Change in volume per atom, substitution energy and distance to the site's neighbours for a set of chlorine-doped crystals

Using UPET with PET-MAD-S 1.6, the change in volume per atom, substitution energy and distance to the site's neighbours were calculated for 13 chlorine-doped crystals, and the table below gives the values.

| crystal | crystal structure | defect | change in volume (%) | substitution energy (eV) | mean distance to neighbours (Å) |
|---|---|---|---|---|---|
| ZnCd2Hg3Te3S3 | Cm | Cl-doped, cell of 36 atoms | 2.00 | -0.597 | 2.31 |
| TaNb2CN2 | P3m1 | Cl-doped, cell of 24 atoms | 2.58 | 1.629 | 2.37 |
| Nb2WCN2 | P3m1 | Cl-doped, cell of 24 atoms | 2.98 | 3.793 | 2.38 |
| Nb5C2N3 | P-6m2 | Cl-doped, cell of 40 atoms | 1.47 | 0.455 | 2.39 |
| MoB2 | P6/mmm | Cl-doped, cell of 24 atoms | 10.94 | 3.877 | 2.40 |
| Hf2TiCN2 | P3m1 | Cl-doped, cell of 24 atoms | 3.49 | 2.179 | 2.43 |
| Zr2SnC | P6_3/mmc | Cl-doped, cell of 32 atoms | 1.63 | 1.019 | 2.51 |
| Ga2Se3 | Cc | Cl-doped, cell of 50 atoms | 0.56 | 0.035 | 2.57 |
| TiSn3Se2S6 | Cm | Cl-doped, cell of 24 atoms | 0.68 | -1.276 | 2.72 |
| NbS | NiAs type | Cl-doped, cell of 36 atoms | 0.94 | 1.588 | 2.75 |
| LiInSe2 | I4_1/amd | Cl-doped, cell of 32 atoms | -0.13 | -1.175 | 2.84 |
| Na4CaCS | P-6m2 | Cl-doped, cell of 28 atoms | 1.41 | -0.424 | 3.04 |
| HgTe | zinc blende | Cl-doped, cell of 32 atoms | -0.01 | -0.644 | 3.05 |

The substitution energy spans from -1.276 eV for Cl-doped TiSn3Se2S6 up to 3.877 eV for Cl-doped MoB2. In most cases, a crystal with a higher substitution energy also has a larger change in volume per atom. An exception to the tendency is found in Cl-doped NbS and Cl-doped ZnCd2Hg3Te3S3, where the substitution energy is higher for Cl-doped NbS (1.588 eV versus -0.597 eV) while the change in volume per atom of Cl-doped NbS is smaller (0.94 % versus 2.00 %).